## Computed volume per atom and maximum zone-centre phonon frequency without LO shift of selected crystals of four elements

We calculated the volume per atom and maximum zone-centre phonon frequency without LO shift of 10 crystals of four elements with MACE-MPA-0, using MACE 0.3.16. The table shows the results.

```
crystal             volume per atom (Å³)  max. phonon at Γ, no LO shift (cm⁻¹)
Sc2ZnSiO6 (P-6m2)                 11.456                               1008.27
AuSn2AsO6 (Pmm2)                  13.712                                699.62
V4GeSnC4 (Imm2)                   14.043                                546.30
CaLaScO4 (I4mm)                   14.343                                626.79
V6Zn2SeC (P4/mmm)                 14.845                                906.28
Zr2HfTiN2 (Amm2)                  15.132                                500.96
Nb12AlAgPt2 (P2/m)                17.665                                251.55
NaLiCu2Se2 (P4mm)                 18.393                                211.00
Li2Ag2BrCl3 (Pmm2)                20.820                                251.58
Ga2Ag2TeSe3 (Fmm2)                27.131                                217.17
```

The maximum zone-centre phonon frequency without LO shift ranges from 211.00 cm⁻¹ for NaLiCu2Se2 to 1008.27 cm⁻¹ for Sc2ZnSiO6. As a tendency, the volume per atom decreases as the maximum zone-centre phonon frequency without LO shift increases, so crystals with a higher maximum zone-centre phonon frequency without LO shift mostly show a smaller volume per atom. V6Zn2SeC goes against this tendency: its maximum zone-centre phonon frequency without LO shift is higher than that of V4GeSnC4 (906.28 cm⁻¹ against 546.30 cm⁻¹), yet its volume per atom is larger (14.845 Å³ against 14.043 Å³). For the 3 crystals that contain silver, the mean maximum zone-centre phonon frequency without LO shift comes to 240.10 cm⁻¹. The remaining crystals have a mean of 642.75 cm⁻¹.